The values of band gap, formation energy and mean nearest-neighbour distance shown here for 13 crystals that contain arsenic were obtained from calculations with r2SCAN, run in the unnamed code. The mean atomic mass in the table comes from the formula of each crystal rather than from the calculations.

```
crystal,band gap (eV),formation energy (eV/atom),mean nearest-neighbour distance (Å),mean atomic mass (u)
LiAsF6 (R-3),6.61,-2.49,1.79,24
AlB5As2P4 (P3m1),0.00,-0.16,1.97,30
AlAsPN (Pmm2),0.00,-0.14,2.08,37
AlB3As3N (P3m1),0.00,0.26,1.96,37
Al6SbAs3P2 (P3m1),0.82,-0.56,2.44,48
AlGa2AsP2 (C222_1),1.78,-0.56,2.38,51
Zn3As2P4 (P-43m),0.00,0.09,2.46,52
Ga2InAsN2 (P3m1),0.00,-0.14,2.10,60
AlGa5As6 (R3),1.09,-0.48,2.45,69
AlGa2InAs4 (Cm),0.86,-0.46,2.48,73
GeAs2Te2S2 (Imm2),0.00,0.05,2.46,77
Al4In2Sb4AsP (Cm),0.17,-0.28,2.61,78
AlIn2Sb2As (Imm2),0.43,-0.30,2.62,96
```

Of all the entries, AlIn2Sb2As reaches the largest mean nearest-neighbour distance and LiAsF6 the smallest, with 2.62 Å and 1.79 Å respectively. Crystals with a larger mean nearest-neighbour distance tend to have a higher mean atomic mass as well, though not in every case. The tendency does not hold for Al6SbAs3P2 and Ga2InAsN2. Although the mean nearest-neighbour distance of Al6SbAs3P2 is larger (2.44 Å compared with 2.10 Å), its mean atomic mass of 48 u is lower than the 60 u of Ga2InAsN2. For Al6SbAs3P2 and GeAs2Te2S2, the mean nearest-neighbour distance is nearly equal (2.44 Å against 2.46 Å), whereas the mean atomic mass differs markedly (48 u against 77 u).